Crystals of space group P6_3mc: density and mean nearest-neighbour distance

The table below lists the density and mean nearest-neighbour distance of 7 crystals of space group P6_3mc, all calculated with PBE in VASP 6.6.1.

```
crystal  density (g/cm³)  mean nearest-neighbour distance (Å)
LuAuGe            12.022                                2.750
LaAuGe             9.387                                2.821
YAuGe              9.358                                2.764
NbTlGe2            8.366                                2.704
HfCrAlC            8.081                                2.243
Ge3Sn              5.195                                2.540
TiGeC2             4.694                                2.011
```

Of the crystals in the table, LuAuGe has the highest density (12.022 g/cm³) and TiGeC2 the lowest density (4.694 g/cm³). The mean nearest-neighbour distance and the density mostly move together in this table, with a larger mean nearest-neighbour distance usually meaning a higher density. Compare LaAuGe with LuAuGe: the mean nearest-neighbour distance is 2.821 Å for LaAuGe and 2.750 Å for LuAuGe, so LaAuGe has the larger mean nearest-neighbour distance. Even so, its density of 9.387 g/cm³ is lower than the 12.022 g/cm³ of LuAuGe.